## Films that contain aluminium: electron affinity and minimum direct gap

The table below gives electron affinity and minimum direct gap for 13 films that contain aluminium, all calculated with TPSS using VASP. Before these calculations, the structures had been relaxed with PBEsol.

| crystal | crystal structure | film | electron affinity (eV) | minimum direct gap (eV) |
|---|---|---|---|---|
| Al4Sb3As(010) | Cm | 10.7 Å | 4.426 | 0.90 |
| Al2GaAs3(100) | I-4m2 | 10.0 Å | 4.454 | 1.28 |
| Al3Ga2As3P2(100) | Imm2 | 7.9 Å | 4.199 | 1.59 |
| AlGa2In2P5(010) | Imm2 | 7.9 Å | 4.101 | 1.57 |
| AlBN2(010) | Pmc2_1 | 20.1 Å | 3.043 | 2.24 |
| Al2O3(11-20) | R-3c | 9.5 Å | 3.429 | 3.53 |
| Sc2AlN3(100) | Cmc2_1 | 16.0 Å | 1.561 | 1.03 |
| AlGaIn3As5(11-20) | R3m | 4.2 Å | 3.538 | 1.85 |
| AlCoO3(0001) | R-3 | 4.3 Å | 2.605 | 1.45 |
| AlN(10-10) | wurtzite | 13.5 Å | 2.760 | 2.98 |
| AlGaO3(11-20) | R3m | 10.8 Å | 4.322 | 2.55 |
| Ga3AlAs4(11-20) | P3m1 | 10.0 Å | 3.880 | 1.55 |
| AlGa2SbP2(11-20) | – | 8 Å, Sb at the surface | 4.094 | 1.27 |

Between minimum direct gap and electron affinity there is no clear pattern in this table. For the crystals that contain nitrogen, 3 in all, the electron affinity averages 2.455 eV. For the remaining ones it averages 3.905 eV. Of all entries, Al2GaAs3(100) has the largest electron affinity, at 4.454 eV, and Sc2AlN3(100) has the smallest, at 1.561 eV.